### Crystals that contain tellurium compared by band gap and volume per atom

Below are the band gap and volume per atom of 11 crystals that contain tellurium. They come from PBE+D3 calculations in VASP.

```
crystal,structure,band gap (eV),volume per atom (Å³)
Cu2TeS,P4mm,0.000,18.620
Zn2TeS,P-4m2,0.963,23.742
ZnTe,zinc blende,1.242,28.449
ZnHgTeSe,Pmm2,0.000,28.688
Hg2TeS,P-4m2,0.000,30.277
MgZnTe2,P3m1,1.439,30.787
GaTe,P6_3/mmc,0.178,31.073
ZnCd3Te4,P-43m,0.791,33.157
BiTeCl,P6_3mc,1.185,33.510
AgInTe2,R3m,0.000,33.731
Bi2Te,P-3m1,0.000,34.291
```

The largest volume per atom in the table belongs to Bi2Te (34.291 Å³). The smallest volume per atom belongs to Cu2TeS (18.620 Å³). The band gap does not follow the volume per atom in any clear way here.

BiTeCl and AgInTe2 nearly match in volume per atom: 33.510 Å³ against 33.731 Å³. In band gap they do not: 1.185 eV against 0.000 eV. The mean volume per atom is 24.213 Å³ among the 3 crystals that contain sulfur and 31.711 Å³ among the remaining ones. Band gaps from PBE+D3 are usually smaller than measured ones.